Using VASP 6.6.1 with r2SCAN, we computed distance to the site's neighbours, maximum atomic spin moment, maximum gap near the Fermi level and change in volume per atom for 15 silver-doped crystals. The values follow.

```
crystal     crystal structure                      defect  mean distance to neighbours (Å)  max. spin moment of an atom (μB)  max. gap near the Fermi level (eV)  change in volume (%)
SrCl2                fluorite  Ag-doped, cell of 24 atoms                            2.935                               0.2                                4.47                -2.301
Na3BiO4                  P2/c  Ag-doped, cell of 32 atoms                            2.457                               0.0                                2.09                 1.311
CaMgF4                 P4/mmm  Ag-doped, cell of 24 atoms                            2.315                               0.6                                5.29                -0.456
MgGeN2                   R-3m  Ag-doped, cell of 28 atoms                            2.283                               0.3                                1.82                 2.730
Mg3MoN4                Pmn2_1  Ag-doped, cell of 32 atoms                            2.258                               0.2                                2.51                 1.329
Mg2ZnO3                 P-3m1  Ag-doped, cell of 24 atoms                            2.254                               0.5                                1.79                 3.022
MgCd3O4                  Amm2  Ag-doped, cell of 32 atoms                            2.237                               0.3                                0.42                 0.777
Al2CdSO3                 R-3m  Ag-doped, cell of 28 atoms                            2.225                               0.2                                1.55                -0.518
ZrO2                   P2_1/c  Ag-doped, cell of 24 atoms                            2.224                               0.3                                3.02                 0.854
ZnMoO4                   P2/c  Ag-doped, cell of 24 atoms                            2.217                               0.5                                1.23                 3.544
MgMoO4                   P2/c  Ag-doped, cell of 24 atoms                            2.211                               0.5                                1.42                 3.419
Mg2Zn3O5                  R3m  Ag-doped, cell of 30 atoms                            2.211                               0.3                                1.35                 1.879
MgZnO2                    R3m  Ag-doped, cell of 32 atoms                            2.187                               0.3                                1.24                 1.899
Mg2ZnCd3O6                 Cm  Ag-doped, cell of 24 atoms                            2.184                               0.3                                0.38                -1.339
TiO2                 I4_1/amd  Ag-doped, cell of 30 atoms                            2.046                               0.3                                1.27                 1.977
```

A larger distance to the site's neighbours mostly goes with a larger maximum gap near the Fermi level. Compared with Ag-doped MgMoO4, Ag-doped MgCd3O4 has a larger distance to the site's neighbours (2.237 Å, 2.211 Å) and still a smaller maximum gap near the Fermi level (0.42 eV, 1.42 eV). The 11 crystals that contain oxygen have a mean distance to the site's neighbours of 2.223 Å, the others one of 2.448 Å.